## Results for crystals of space group C2: net spin moments per atom

The following table holds net spin moments per atom of 7 crystals of space group C2, as computed with r2SCAN in VASP. Before these calculations, another method, PBE+U, relaxes the crystal structures. The mean atomic mass follows from the formula of each crystal and is no output of the calculations.

```
crystal       mean atomic mass (u)  net moment per atom (μB)
BaV2O5                        39.9                      0.00
V3Ni2SbO8                     37.1                      0.00
Sr3Ni2Sn4O14                  46.9                      0.09
SrMnNiF7                      33.4                      0.20
Li5FeGe2O8                    22.7                      0.31
Ca4Mn9O17                     30.9                      1.23
Mn6O5F7                       30.1                      1.39
```

The 3 crystals that contain manganese have a mean net spin moment per atom of 0.94 μB. The others average 0.10 μB. The table shows the mean atomic mass mostly running against the net spin moment per atom: larger net spin moment per atom, lower mean atomic mass. Sr3Ni2Sn4O14 and V3Ni2SbO8 do not fit the tendency. With the larger net spin moment per atom (0.09 μB against 0.00 μB), Sr3Ni2Sn4O14 still has the higher mean atomic mass (46.9 u against 37.1 u).